GPAW 26.7.0 was used to calculate the density of states near the Fermi level and work function of 10 films with (110) faces with PBE, and the results were entered in the table. Before these calculations, all structures had been relaxed using PBEsol.

```
crystal          crystal structure                     film  DOS within 0.2 eV of the Fermi level (states/eV per atom)  work function (eV)
Al(110)                        fcc                    7.1 Å                                                       0.39               3.987
TiVC2(110)                  P4/mmm                    4.2 Å                                                       0.43               3.765
Li2CdAg(110)                     –   9 Å, Ag at the surface                                                       0.53               3.766
Sc2GaPd2Sb(110)                  –   9 Å, Ga at the surface                                                       0.55               3.486
NiCuSe2S2(110)                P2/m                    5.8 Å                                                       0.59               5.023
Al2Ni3Pt(110)                    –  12 Å, Pt at the surface                                                       0.61               5.127
ScNbGa2(110)                P4/mmm                    4.1 Å                                                       0.81               3.648
FePt(110)                        –   8 Å, Fe at the surface                                                       1.09               4.943
ScHfCu2(110)                P4/mmm                    4.5 Å                                                       1.29               3.637
Pt(110)                        fcc                    9.7 Å                                                       1.80               5.247
```

The largest work function was calculated for Pt(110), at 5.247 eV, and the smallest work function for Sc2GaPd2Sb(110), at 3.486 eV. In these data, the density of states near the Fermi level did not follow the work function in any recognisable way. Taken separately, the 3 crystals that contain platinum averaged 5.106 eV in work function, while the others averaged 3.902 eV.